**Table of mean nearest-neighbour distance, minimum optical phonon frequency, formation energy and shear modulus for crystals of space group Pmm2**

SIESTA 5.4.2 calculations with PBE gave the mean nearest-neighbour distance, minimum optical phonon frequency, formation energy and shear modulus of the 6 crystals of space group Pmm2 tabulated below.

```
crystal    mean nearest-neighbour distance (Å)  min. optical phonon at Γ (cm⁻¹)  formation energy (eV/atom)  shear modulus (GPa)
NaZn2TlF6                                 2.18                             55.8                       -2.40                 28.3
SrCdPCl                                   2.71                             53.3                       -1.13                 15.0
LuZrHf2                                   3.18                             69.2                        0.03                 53.7
InBAsP                                    2.24                             70.3                        0.11                 43.9
Cu3SbP                                    2.43                             61.3                        0.17                 24.6
LaZrHf2                                   3.14                             55.8                        0.21                 30.8
```

InBAsP has the highest minimum optical phonon frequency in the table (70.3 cm⁻¹), SrCdPCl the lowest minimum optical phonon frequency (53.3 cm⁻¹). As a rule, the minimum optical phonon frequency is higher where the shear modulus is higher. LaZrHf2 and Cu3SbP run against the tendency. LaZrHf2 has the higher shear modulus, 30.8 GPa against 24.6 GPa, yet the lower minimum optical phonon frequency, 55.8 cm⁻¹ against 61.3 cm⁻¹. Calculations of this kind do not show whether all of these crystals can be made. Some exist only on paper.